Calculated elastic constant C11, bulk modulus, elastic constant C33 and lattice parameter a for crystals of space group R3m that contain phosphorus

The elastic constant C11, bulk modulus, elastic constant C33 and lattice parameter a in the following table were computed in VASP with PBE, for 16 crystals of space group R3m that contain phosphorus.

| crystal | C11 (GPa) | bulk modulus (GPa) | C33 (GPa) | a (Å) |
|---|---|---|---|---|
| Ga2AsP | 135.6 | 68 | 144.8 | 3.98 |
| Ga2In3As3P2 | 97.7 | 56 | 113.4 | 4.19 |
| HfZnP2 | 98.5 | 63 | 95.5 | 4.06 |
| Al4InP5 | 142.6 | 77 | 153.9 | 3.95 |
| Al2Ga3As4P | 129.0 | 66 | 137.2 | 4.03 |
| Al2GaInP4 | 138.7 | 74 | 150.9 | 3.97 |
| Ga5As4P | 127.0 | 64 | 135.3 | 4.03 |
| Ga4SbAsP2 | 112.8 | 61 | 129.0 | 4.06 |
| B4P3N | 332.9 | 180 | 482.2 | 3.09 |
| NaScPBr | 77.1 | 35 | 52.2 | 3.95 |
| Al2AsP | 140.3 | 75 | 149.3 | 3.97 |
| AlGa2In2P5 | 128.1 | 69 | 143.2 | 4.02 |
| AlBSbP | 172.9 | 85 | 198.0 | 3.80 |
| Ga5As2P3 | 139.3 | 70 | 149.9 | 3.96 |
| Al3Ga2AsP4 | 148.5 | 77 | 156.6 | 3.93 |
| Ga2In3AsP4 | 113.4 | 61 | 126.3 | 4.12 |

Looking down the columns, the crystals with the higher elastic constant C11 usually also have the higher elastic constant C33. Al2AsP and Al2GaInP4 go against this. The elastic constant C11 of Al2AsP is higher (140.3 GPa against 138.7 GPa), but its elastic constant C33 is lower than that of Al2GaInP4 (149.3 GPa against 150.9 GPa). B4P3N has the highest elastic constant C33 in the table, 482.2 GPa, and NaScPBr the lowest, 52.2 GPa. Keep in mind that these calculations say nothing about whether each crystal can actually be made. Some of them are known only on paper.